Crystals of space group I-42m: band gap and effective hole mass

For 12 crystals of space group I-42m, the band gap and effective hole mass were calculated with PBEsol, using GPAW. The results are given in the following table. With PBEsol, computed band gaps typically fall below the measured values.

| crystal | band gap (eV) | hole mass (mₑ) |
|---|---|---|
| Zr3GeO8 | 4.03 | 1.9 |
| SrTiAl2O6 | 1.40 | 1.0 |
| Al4Sb3As | 1.00 | 0.2 |
| LiAlCd2Te4 | 1.56 | 0.3 |
| Zn2InAgSe4 | 0.41 | 0.1 |
| NaAlCd2Te4 | 1.17 | 0.3 |
| Ga3AlAs4 | 0.75 | 0.1 |
| Hf3TiO8 | 3.38 | 1.5 |
| Zn4TeSeS2 | 1.24 | 0.3 |
| BaSrTa2N2O4 | 0.40 | 0.3 |
| TaCu3S4 | 0.50 | 0.6 |
| ZrHf2SnO8 | 3.71 | 1.5 |

The band gap ranged from 0.40 eV for BaSrTa2N2O4 to 4.03 eV for Zr3GeO8. In most cases, a larger effective hole mass was accompanied by a larger band gap. An exception to this tendency was BaSrTa2N2O4: its effective hole mass was larger than that of Ga3AlAs4 (0.3 mₑ against 0.1 mₑ), yet its band gap was smaller (0.40 eV against 0.75 eV). A mean band gap of 2.58 eV was found for the 5 crystals that contain oxygen, and one of 0.95 eV for the rest.